We calculated the shear modulus and elastic constant C11 of 11 crystals of two elements with SevenNet-l3i5, using SevenNet, and the results are given below.

| crystal | shear modulus (GPa) | C11 (GPa) |
|---|---|---|
| ScAg (CsCl type) | 19 | 83.9 |
| Th2Al (I4/mcm) | 22 | 103.7 |
| Al4Co (R-3m) | 27 | 136.8 |
| ScRu (CsCl type) | 42 | 225.6 |
| Sn3N4 (P31c) | 42 | 166.1 |
| Co2O3 (R-3c) | 55 | 545.9 |
| Pd3Ru (Cu3Au type) | 58 | 247.2 |
| IrRu5 (R32) | 93 | 425.6 |
| WO3 (P6/mmm) | 101 | 338.2 |
| TmN (rock salt) | 124 | 338.9 |
| Cr3B2 (P4/mbm) | 147 | 493.1 |

Where the shear modulus was higher, the elastic constant C11 was usually higher too. This did not hold for WO3 and Co2O3. WO3 had a higher shear modulus (101 GPa, against 55 GPa for Co2O3), and yet its elastic constant C11 was lower: 338.2 GPa against 545.9 GPa. The elastic constant C11 ranged from 83.9 GPa for ScAg to 545.9 GPa for Co2O3.